# Mean nearest-neighbour distance and density of states near the Fermi level for a set of films with (100) faces that contain silicon

Listed below are the mean nearest-neighbour distance and density of states near the Fermi level of 8 films with (100) faces that contain silicon, as calculated with PBEsol in VASP 6.6.1.

| crystal | crystal structure | film | mean nearest-neighbour distance (Å) | DOS within 0.2 eV of the Fermi level (states/eV per atom) |
|---|---|---|---|---|
| NiSi(100) | – | 10 Å, Si at the surface | 2.264 | 0.427 |
| HfSi(100) | Pnma | 6.8 Å | 2.520 | 0.471 |
| BaSi(100) | Cmcm | 7.4 Å | 2.872 | 0.830 |
| Ni7RuSi4(100) | C2/m | 15.2 Å | 2.303 | 0.543 |
| HfSi2(100) | Fddd | 5.0 Å | 2.505 | 0.442 |
| CoCuSi2(100) | Pmn2_1 | 10.2 Å | 2.254 | 0.454 |
| TiNiSi2(100) | Pmmn | 5.8 Å | 2.332 | 0.545 |
| Ti2Ag2SiGe(100) | Pmn2_1 | 3.8 Å | 2.574 | 0.805 |

At the top end of the mean nearest-neighbour distance range stands BaSi(100) with 2.872 Å. The bottom end is CoCuSi2(100) with 2.254 Å. On the whole, mean nearest-neighbour distance follows density of states near the Fermi level: where the density of states near the Fermi level is higher, the mean nearest-neighbour distance tends to be larger. For Ni7RuSi4(100) and HfSi2(100) the tendency is reversed: density of states near the Fermi level 0.543 states/eV per atom against 0.442 states/eV per atom, mean nearest-neighbour distance 2.303 Å against 2.505 Å, so Ni7RuSi4(100) has the higher density of states near the Fermi level but the smaller mean nearest-neighbour distance.